### Transverse speed of sound and lattice parameter a, computed for crystals of space group P-62m that contain germanium

The table below lists transverse speed of sound and lattice parameter a for 10 crystals of space group P-62m that contain germanium, all calculated with MACE-MPA-0 in MACE.

\begin{tabular}{lrr}
\hline
crystal & transverse speed of sound (km/s) & a (Å) \\
\hline
NiPdGe & 1.73 & 6.905 \\
Ti6SiGe2 & 3.88 & 6.899 \\
TiVGe & 3.33 & 6.893 \\
GaFe6Ge2 & 2.14 & 6.859 \\
Pd6SiGe2 & 2.25 & 6.663 \\
Pt6SiGe2 & 1.42 & 6.630 \\
PdWGe & 2.21 & 6.427 \\
Ti3Ir3Si2Ge & 2.66 & 6.407 \\
Ti3Co3Si2Ge & 3.49 & 6.086 \\
CoMoGe & 2.73 & 6.004 \\
\hline
\end{tabular}

Between CoMoGe, at 6.004 Å, and NiPdGe, at 6.905 Å, lie all other lattice parameters a of the table. In this set, the lattice parameter a does not follow the transverse speed of sound in any recognizable way.